Listed below are 9 crystals that contain silver together with their formation energy and mean nearest-neighbour distance, as calculated in MACE 0.3.16 at the MACE-MPA-0 level.

```
crystal             formation energy (eV/atom)  mean nearest-neighbour distance (Å)
Sr2InAgO4 (P4/mmm)                      -1.914                               2.2296
TaAg2AsO6 (R-3)                         -1.459                               2.0127
Cd2Ag3BiO6 (C2/m)                       -0.835                               2.1527
AgAsO3 (R-3c)                           -0.772                               1.8421
Na3Ag3Au2Se4 (Cm)                       -0.411                               2.6430
NbAg3Te3Se (Ima2)                       -0.335                               2.6542
Al2CuAg (Pmm2)                          -0.064                               2.6812
Ag3Sn (P6_3/mmc)                        -0.023                               2.9849
AgW4 (I4/mmm)                            0.443                               2.7079
```

The highest formation energy in the table belongs to AgW4, at 0.443 eV/atom, and the lowest to Sr2InAgO4, at -1.914 eV/atom. The formation energy and the mean nearest-neighbour distance tend to rise together: a higher formation energy mostly goes with a larger mean nearest-neighbour distance. One case running against this is AgAsO3, whose formation energy (-0.772 eV/atom) exceeds that of Sr2InAgO4 (-1.914 eV/atom) while its mean nearest-neighbour distance (1.8421 Å) is smaller than that of Sr2InAgO4 (2.2296 Å). The mean formation energy is -1.245 eV/atom among the 4 crystals that contain oxygen and -0.078 eV/atom among those that do not.